Calculated surface energy and band gap of films that contain barium

Calculations with PBEsol in FLEUR supply the surface energy and band gap of the 9 films that contain barium gathered in the following table.

```
crystal         crystal structure    film  surface energy (J/m²)  band gap (eV)
BaB6(110)                   Pm-3m  15.0 Å                  2.833           0.00
BaMgGe(100)                P4/nmm  11.6 Å                  0.853           0.00
BaCaS2(11-20)                R-3m   4.2 Å                  0.612           2.83
BaTe(110)               rock salt  12.3 Å                  0.569           1.17
Ba2Sn(010)                   Pnma  11.1 Å                  0.516           0.24
BaH2(001)                    Pnma  11.6 Å                  0.505           2.43
BaAg2S2(11-20)              P-3m1   8.6 Å                  0.492           1.10
BaSn3(0001)              P6_3/mmc  10.8 Å                  0.414           0.00
BaSe(001)               rock salt  16.4 Å                  0.333           1.80
```

Across these crystals, the surface energy does not follow the band gap in any evident way.